### Density and lattice parameter a of selected crystals with the bcc structure

For 20 crystals with the bcc structure I calculated density and lattice parameter a with RPBE. The runs were done in VASP, and the results are in the table.

<table>
<tr><th>crystal</th><th>density (g/cm³)</th><th>a (Å)</th></tr>
<tr><td>Mo</td><td>9.9</td><td>3.18</td></tr>
<tr><td>Sc</td><td>2.9</td><td>3.73</td></tr>
<tr><td>Co</td><td>9.1</td><td>2.79</td></tr>
<tr><td>Zn</td><td>6.7</td><td>3.19</td></tr>
<tr><td>Ag</td><td>9.5</td><td>3.35</td></tr>
<tr><td>Al</td><td>2.6</td><td>3.25</td></tr>
<tr><td>Rh</td><td>11.6</td><td>3.09</td></tr>
<tr><td>Sb</td><td>7.3</td><td>3.82</td></tr>
<tr><td>Os</td><td>21.2</td><td>3.10</td></tr>
<tr><td>Y</td><td>4.3</td><td>4.10</td></tr>
<tr><td>B</td><td>2.9</td><td>2.32</td></tr>
<tr><td>Pb</td><td>10.4</td><td>4.05</td></tr>
<tr><td>Ta</td><td>16.1</td><td>3.34</td></tr>
<tr><td>Cr</td><td>7.3</td><td>2.87</td></tr>
<tr><td>Au</td><td>17.7</td><td>3.33</td></tr>
<tr><td>Re</td><td>20.3</td><td>3.12</td></tr>
<tr><td>Hf</td><td>12.9</td><td>3.58</td></tr>
<tr><td>Bi</td><td>10.7</td><td>4.02</td></tr>
<tr><td>Mg</td><td>1.7</td><td>3.61</td></tr>
<tr><td>Pd</td><td>11.1</td><td>3.16</td></tr>
</table>

Of all entries, Y has the largest lattice parameter a, at 4.10 Å. B has the smallest, at 2.32 Å. Sorted by density, the lattice parameter a values are scattered without a clear pattern. Volumes from RPBE tend to come out a little large, which makes the densities a little low.